**Results on formation energy, volume per atom and density for crystals of three elements**

For 20 crystals of three elements, formation energy, volume per atom and density were calculated with SevenNet at the SevenNet-0 level, and the results are collected below.

```
crystal,structure,formation energy (eV/atom),volume per atom (Å³),density (g/cm³)
LaYO3,C2/m,-3.4723,15.328,5.976
ZrHfO4,P2_1/c,-3.4516,13.026,7.090
Ce2ZrO6,P-3m1,-3.4252,12.834,6.720
ZrGeO4,I4_1/a,-2.5364,10.846,5.814
MgZnO2,C2/m,-2.0429,9.901,5.102
CsMgCl3,R-3m,-2.0340,28.812,3.038
BaZrSe3,P6_3/mmc,-1.6242,29.224,5.290
HfSi2N4,I-42d,-1.1871,10.627,6.489
Nb2AsP,Pc,-0.7696,17.145,7.063
NbAlRu2,Heusler,-0.6115,14.909,8.967
NiPtSi2,Pmn2_1,-0.5992,13.785,9.334
Pb6SeS5,P2/m,-0.5467,27.607,7.431
Pt6Si2Ge,P-6,-0.5430,15.290,15.678
MgCdPt4,P-6,-0.4055,16.471,15.409
CoNiGe2,Pmc2_1,-0.2949,13.347,8.177
TiNbCo2,Pmm2,-0.2395,13.895,7.727
NbCo6Mo,P-6m2,-0.1416,11.850,9.502
Cu2AgPt,P2/m,-0.0096,14.513,12.301
MnNi4Cu3,I4/mmm,-0.0080,11.555,8.629
In4PN3,Pmm2,0.0955,18.347,6.022
```

The largest volume per atom in the table belongs to BaZrSe3, at 29.224 Å³, and the smallest to MgZnO2, at 9.901 Å³. In this table, formation energy and volume per atom show no clear relation to each other. The formation energy of MgZnO2 (-2.0429 eV/atom) is close to that of CsMgCl3 (-2.0340 eV/atom), but the volume per atom is not: 9.901 Å³ compared with 28.812 Å³.